The density of states near the Fermi level and work function of films with (100) faces

The table lists the density of states near the Fermi level and work function of 10 films with (100) faces. The values were calculated with r2SCAN in VASP. The calculations used structures relaxed beforehand with LDA.

| crystal | crystal structure | film | DOS within 0.2 eV of the Fermi level (states/eV per atom) | work function (eV) |
|---|---|---|---|---|
| Al2GaAsN2(100) | I-4m2 | 6.8 Å | 0.09 | 3.50 |
| TiWO4(100) | I-4m2 | 5.8 Å | 0.30 | 4.06 |
| TiTaAl4(100) | P2/m | 18.1 Å | 0.39 | 4.16 |
| HfTi5N6(100) | C2/m | 4.5 Å | 0.44 | 3.13 |
| ZrHf3N4(100) | Imm2 | 7.8 Å | 0.53 | 4.11 |
| Nb2W3Mo2(100) | C2/m | 9.9 Å | 0.70 | 3.85 |
| Pd4S(100) | P-42_1c | 10.1 Å | 0.78 | 4.83 |
| W3Mo2(100) | C2/m | 6.4 Å | 0.88 | 4.39 |
| Al8Co3(100) | C2/m | 4.0 Å | 0.92 | 4.32 |
| Co4Ru3(100) | C2/m | 12.4 Å | 1.55 | 4.85 |

The work function of Co4Ru3(100) is 4.85 eV. This is the largest value in the table. The work function of HfTi5N6(100) is the smallest, at 3.13 eV. Most crystals with a higher density of states near the Fermi level also show a larger work function. Nb2W3Mo2(100) goes against this tendency when set beside TiTaAl4(100). Its density of states near the Fermi level is higher (0.70 states/eV per atom against 0.39 states/eV per atom). Its work function is smaller (3.85 eV against 4.16 eV).